Crystals that contain rhenium: formation energies from calculation

Using VASP at the PBE level, the formation energies were worked out for 10 crystals that contain rhenium, as the table shows. The mean atomic mass in the table was not a result of the calculations. It followed directly from the chemical formula.

```
crystal,mean atomic mass (u),formation energy (eV/atom)
SmFeRe3Ge2 (Pnnm),130.01,-0.234
HoFe10Re2 (Immm),84.29,-0.044
SrFeReAsO6 (R3),50.06,-1.580
ZrRe2 (P6_3/mmc),154.55,-0.374
ScTa3Re2 (Imm2),160.04,-0.196
TaReB4 (P-6m2),68.40,-0.361
Zn4CuRe3 (Im-3m),110.46,0.462
KRe2S6 (Fd-3m),67.10,-0.164
Ru5Re (P-62m),115.26,-0.047
ErFe10Re2 (Immm),84.47,-0.047
```

The highest formation energy belonged to Zn4CuRe3 (0.462 eV/atom), the lowest to SrFeReAsO6 (−1.580 eV/atom). Across these crystals, the mean atomic mass and the formation energy appeared to vary independently.